## Table of density and mean nearest-neighbour distance for crystals that contain oxygen

This table holds density and mean nearest-neighbour distance for 9 crystals that contain oxygen. The values come from PET-OMat-S calculations run in UPET. Mean atomic masses are listed for reference. They follow from the formula alone.

| crystal | density (g/cm³) | mean nearest-neighbour distance (Å) | mean atomic mass (u) |
|---|---|---|---|
| HgGeO3 (R32) | 8.705 | 2.02 | 64.24 |
| TaAlO4 (P-42_1m) | 6.850 | 1.90 | 45.32 |
| CsW2O6 (Fd-3m) | 6.816 | 2.11 | 66.29 |
| AlIn3O6 (R3) | 6.485 | 2.02 | 46.74 |
| CdSnO2 (Pm) | 6.207 | 2.15 | 65.78 |
| WSO6 (P4mm) | 5.249 | 1.63 | 38.99 |
| Ca2LaFeO6 (R-3) | 4.510 | 2.05 | 37.09 |
| Sn3PO4F3 (R3) | 4.081 | 1.86 | 46.19 |
| Na6Mn2AsPC2O14 (Pm) | 2.995 | 1.74 | 23.14 |

Crystals with a higher mean atomic mass mostly have a larger mean nearest-neighbour distance as well. An exception appears with Sn3PO4F3 (mean atomic mass 46.19 u, mean nearest-neighbour distance 1.86 Å) and Ca2LaFeO6 (mean atomic mass 37.09 u, mean nearest-neighbour distance 2.05 Å): the crystal with the higher mean atomic mass, Sn3PO4F3, has the smaller mean nearest-neighbour distance. The largest mean nearest-neighbour distance in the table belongs to CdSnO2, at 2.15 Å. At the other end is WSO6, with 1.63 Å.